### Results for films with (11-20) faces: electron affinity, minimum direct gap and ionisation energy

This table summarises the electron affinity, minimum direct gap and ionisation energy of 8 films with (11-20) faces. Each value comes from an HSE06 calculation run in Quantum ESPRESSO. The crystal structures were relaxed beforehand with r2SCAN.

```
crystal	crystal structure	film	electron affinity (eV)	minimum direct gap (eV)	ionisation energy (eV)
TiSi3C4(11-20)	P3m1	4.7 Å	4.48	0.6	4.963
B2PN(11-20)	R3m	5.8 Å	3.87	2.1	5.944
CaZn2P2(11-20)	P-3m1	6.0 Å	3.19	1.6	4.625
Al2O3(11-20)	R3m	4.5 Å	2.88	4.8	7.449
YH2Cl(11-20)	P6/mmm	3.8 Å	2.81	4.0	6.853
Al2PN(11-20)	P3m1	3.5 Å	2.71	3.7	6.354
SrZrO2(11-20)	R3m	5.5 Å	2.42	0.3	2.722
AlBN2(11-20)	P3m1	7.1 Å	2.01	3.6	5.632
```

In terms of electron affinity, the extremes are TiSi3C4(11-20) (4.48 eV) and AlBN2(11-20) (2.01 eV). The minimum direct gap does not appear to follow the electron affinity in any consistent way here. The 3 crystals that contain aluminium have a mean electron affinity of 2.53 eV, compared with 3.35 eV for the rest.